Calculated values of formation energy, density and mean nearest-neighbour distance for crystals that contain selenium

The formation energy, density and mean nearest-neighbour distance of 11 crystals that contain selenium were computed at the PET-OMat-S level with UPET 0.3.1. The table below gives the results.

\begin{tabular}{lrrrr}
\hline
crystal & structure & formation energy (eV/atom) & density (g/cm³) & mean nearest-neighbour distance (Å) \\
\hline
TlSe & CsCl type & -0.084 & 8.82 & 3.260 \\
Cu3Se2 & P4mm & -0.094 & 6.80 & 2.454 \\
TaCrSe4 & Cmmm & -0.500 & 6.71 & 2.512 \\
TaCu3Se4 & I-42m & -0.339 & 6.40 & 2.435 \\
Mg3PtTe2Se2 & Pmmm & -0.637 & 6.09 & 2.777 \\
Cd2Hg2SeS3 & P3m1 & -0.380 & 6.05 & 2.595 \\
ZnCd2Se2S & Imm2 & -0.652 & 5.04 & 2.495 \\
Zn4Be2TeSe3S2 & Cm & -0.675 & 4.62 & 2.306 \\
Zn6Cd2TeSeS6 & Pm & -0.678 & 4.54 & 2.415 \\
MgCd3SeS3 & R3m & -0.824 & 4.24 & 2.547 \\
Y3AgTeSeS3 & P-6 & -1.235 & 3.32 & 2.584 \\
\hline
\end{tabular}

A higher density tended to go with a higher formation energy. Against this, TaCrSe4 had a higher density than TaCu3Se4 (6.71 g/cm³ and 6.40 g/cm³), while its formation energy was lower (-0.500 eV/atom and -0.339 eV/atom). Averaged over the 6 crystals that contain sulfur, the formation energy was -0.741 eV/atom, against -0.331 eV/atom for the rest.